## Calculated band gap and mean nearest-neighbour distance of crystals of space group C2 that contain phosphorus

For this exercise we computed the band gap and mean nearest-neighbour distance of 6 crystals of space group C2 that contain phosphorus with LDA, using GPAW 26.7.0, and collected the results in the following table.

```
crystal      band gap (eV)  mean nearest-neighbour distance (Å)
Nb3AsP2              0.000                                 2.51
In3As2P              0.000                                 2.56
Nb4AsP3              0.000                                 2.51
MgBe3Ge4P8           0.797                                 2.21
Mg3BeGe4P8           0.935                                 2.31
Al2Ga4As3P3          1.296                                 2.38
```

On the whole, the band gap falls as the mean nearest-neighbour distance rises: where the mean nearest-neighbour distance is larger, the band gap is usually smaller. Contrary to this tendency, Al2Ga4As3P3 has a larger mean nearest-neighbour distance than MgBe3Ge4P8 (2.38 Å against 2.21 Å), while its band gap is larger (1.296 eV against 0.797 eV).